The table below lists the lattice parameter b and lattice parameter a of 8 crystals of space group Pna2_1 that contain nitrogen, calculated at the PET-MAD-S 1.6 level with UPET.

```
crystal  b (Å)  a (Å)
ScInN2    7.10   6.16
ZnSnN2    6.74   5.85
InAlN2    6.65   5.71
MgGeN2    6.59   5.51
ZnGeN2    6.42   5.45
MgSiN2    6.45   5.27
ZnSiN2    6.26   5.23
BeSiN2    5.73   4.96
```

- Of the crystals listed, ScInN2 has the largest lattice parameter a (6.16 Å) and BeSiN2 the smallest (4.96 Å).
- Crystals whose lattice parameter b is larger mostly show a larger lattice parameter a as well.
- This does not hold for every pair. MgSiN2 has the larger lattice parameter b (6.45 Å against 6.42 Å for ZnGeN2), yet its lattice parameter a is smaller: 5.27 Å against 5.45 Å.
- Where a single element is exchanged for its heavier group neighbour, the lattice parameter a goes up at each step (ZnSiN2 5.23 Å, ZnGeN2 5.45 Å, ZnSnN2 5.85 Å).